I ran PBEsol calculations in the unnamed code for 7 lutetium vacancies, and the table gives the resulting maximum shift of a host atom and outward shift of the neighbours.

```
crystal    crystal structure                                      defect  max. shift of a host atom (Å)  mean outward shift of neighbours (Å)
LuPd3             Cu3Au type                Lu vacancy, cell of 31 atoms                           0.05                                  −0.1
LuTe2                 P4/nmm                Lu vacancy, cell of 23 atoms                           0.10                                   0.0
Lu2O3                   Ia-3  Lu vacancy (site 2 of 2), cell of 39 atoms                           0.32                                   0.3
LuGaO3                    Cm  Lu vacancy (6-fold site), cell of 29 atoms                           0.37                                   0.2
Lu2NbVO8                 I-4  Lu vacancy (site 1 of 2), cell of 23 atoms                           0.26                                   0.1
LuAsO4              I4_1/amd                Lu vacancy, cell of 47 atoms                           0.19                                   0.1
Lu2AlGaB8               Amm2                Lu vacancy, cell of 23 atoms                           0.21                                   0.0
```

There was a general tendency for a larger maximum shift of a host atom to go with a larger outward shift of the neighbours. One exception was the Lu vacancy in LuGaO3: its maximum shift of a host atom was larger than that of the Lu vacancy in Lu2O3 (0.37 Å against 0.32 Å), yet its outward shift of the neighbours was smaller (0.2 Å against 0.3 Å). The smallest outward shift of the neighbours belonged to the Lu vacancy in LuPd3 (−0.1 Å) and the largest outward shift of the neighbours to the Lu vacancy in Lu2O3 (0.3 Å).